Table of mean nearest-neighbour distance and density for crystals of space group P6_3/mmc

The table below lists the mean nearest-neighbour distance and density of 10 crystals of space group P6_3/mmc, calculated with PBEsol in VASP. The mean atomic mass follows from the formula of each crystal, so it is not a calculated result.

| crystal | mean nearest-neighbour distance (Å) | mean atomic mass (u) | density (g/cm³) |
|---|---|---|---|
| NaCoO2 | 2.025 | 28.5 | 5.072 |
| MgZn | 2.741 | 44.8 | 4.266 |
| CoS | 2.098 | 45.5 | 5.298 |
| RbCuCl3 | 2.611 | 51.1 | 3.582 |
| Ti2InN | 2.298 | 56.1 | 6.645 |
| ZrRu2 | 2.676 | 97.8 | 10.125 |
| Ag3Sn | 2.920 | 110.6 | 10.094 |
| PbS | 2.855 | 119.6 | 6.323 |
| La3In | 3.323 | 132.9 | 7.163 |
| InBiSb | 3.166 | 148.5 | 8.677 |

With 10.125 g/cm³, the density of ZrRu2 is the highest in this table. The density of RbCuCl3, 3.582 g/cm³, is the lowest. On the whole, the mean atomic mass rises with the density: where the density is higher, the mean atomic mass is mostly higher too. Not every pair fits. Take ZrRu2 (density 10.125 g/cm³, mean atomic mass 97.8 u) and La3In (density 7.163 g/cm³, mean atomic mass 132.9 u): ZrRu2 has the higher density, yet its mean atomic mass is lower. Why is La3In less dense than ZrRu2 when its atoms are heavier? They take up more room: 30.81 Å³ per atom for La3In and 16.04 Å³ for ZrRu2. With density equal to mean atomic mass over volume per atom, this accounts for the difference. NaCoO2 is another exception. Its density of 5.072 g/cm³ is higher than the value of 3.582 g/cm³ for RbCuCl3, yet its mean atomic mass, 28.5 u, is lower than that of RbCuCl3 (51.1 u). RbCuCl3 is less dense than NaCoO2 although its atoms are heavier. The reason is that they take up more room, 23.68 Å³ per atom against 9.32 Å³, and density is the mean atomic mass divided by the volume per atom.